Here are 9 crystals of space group I4/mmm that contain oxygen with their band gaps. The values come from SCAN calculations run in VASP. Before these calculations, the structures had been relaxed with r2SCAN. Mean atomic mass is listed for reference. It follows from the formula.

```
crystal     mean atomic mass (u)  band gap (eV)
CaO2                          24          3.581
Zr2GeO6                       39          0.180
Sr2TiO4                       41          2.440
Ca4As2O                       47          1.582
Sr2ZrO4                       47          3.747
RbCuO                         55          1.549
Sr2HfO4                       60          4.218
SrTa2Bi2O9                    72          2.528
Ba4Sb2O                      116          0.939
```

Within this table, knowing the band gap doesn't help much in guessing the mean atomic mass. Mean band gap: 3.233 eV for the 4 crystals that contain strontium, 1.566 eV for all others. The largest band gap belongs to Sr2HfO4 (4.218 eV), the smallest to Zr2GeO6 (0.180 eV). Going down the group in Sr2TiO4 2.440 eV, Sr2ZrO4 3.747 eV, Sr2HfO4 4.218 eV, the band gap rises at each step.